Table: formation energy, density of states near the Fermi level and lattice parameter a, crystals of space group Pmm2 that contain ruthenium

Below are 9 crystals of space group Pmm2 that contain ruthenium with their formation energy, density of states near the Fermi level and lattice parameter a. All values were calculated in Quantum ESPRESSO 7.5 at the PBEsol level.

```
crystal      formation energy (eV/atom)  DOS within 0.2 eV of the Fermi level (states/eV per atom)   a (Å)
Ta2NbRuN4                       -0.8578                                                       0.39  2.9333
TaRuP2                          -0.6901                                                       0.47  3.1506
NbRuN2                          -0.4193                                                       0.50  2.8238
Ir2RuW                          -0.2591                                                       0.59  2.7362
IrRu3                           -0.0467                                                       0.79  2.6985
MnFeNi5Ru                       -0.0103                                                       1.07  3.5236
NiIrRu2                          0.0566                                                       1.19  2.6840
Fe2CoPt2Ru3                      0.0596                                                       1.15  3.7125
Ni3Pd2PtRu2                      0.1757                                                       1.59  3.6480
```

Ni3Pd2PtRu2 has the highest density of states near the Fermi level, at 1.59 states/eV per atom. Ta2NbRuN4 has the lowest, at 0.39 states/eV per atom. There is a general tendency here for a higher formation energy to go with a higher density of states near the Fermi level. Fe2CoPt2Ru3 goes against this: its formation energy is higher than that of NiIrRu2 (0.0596 eV/atom against 0.0566 eV/atom), yet its density of states near the Fermi level of 1.15 states/eV per atom is lower than the 1.19 states/eV per atom of NiIrRu2. Mean density of states near the Fermi level: 1.28 states/eV per atom for the 3 crystals that contain nickel, 0.65 states/eV per atom for the rest.

Caution: some of these crystals exist only on paper, and the calculations cannot tell which of them can be made.